The table below lists the densities of states near the Fermi level of 11 crystals that contain tantalum, calculated with LAK in VASP. The crystal structures had been relaxed with PBE+D3(BJ) beforehand. No calculation was needed for the mean atomic mass, which followed from the formula.

```
crystal,mean atomic mass (u),DOS within 0.2 eV of the Fermi level (states/eV per atom)
TaMoTe2Se2 (P-6m2),115,0.80
ScTaTe2Se2 (P-6m2),107,0.80
TaSe2 (P6_3/mmc),113,0.74
TaS2 (CdI2 type),82,0.45
TiTaSe2S2 (P-6m2),75,0.41
TaMoSeS3 (P3m1),75,0.38
TaVS4 (P-6m2),60,0.37
TaWS4 (P-6m2),82,0.36
TaMoS4 (R3m),68,0.36
KYTiTaO6 (P4mm),45,0.28
TaNbH2S6 (R3),47,0.18
```

As a rule, where the density of states near the Fermi level was higher, the mean atomic mass was higher too. The trend did not hold for TiTaSe2S2 compared with TaWS4. Although TiTaSe2S2 had the higher density of states near the Fermi level (0.41 states/eV per atom versus 0.36 states/eV per atom), its mean atomic mass (75 u) was lower than that of TaWS4 (82 u). A mean density of states near the Fermi level of 0.36 states/eV per atom was found for the 7 crystals that contain sulfur, compared with 0.66 states/eV per atom for the remainder.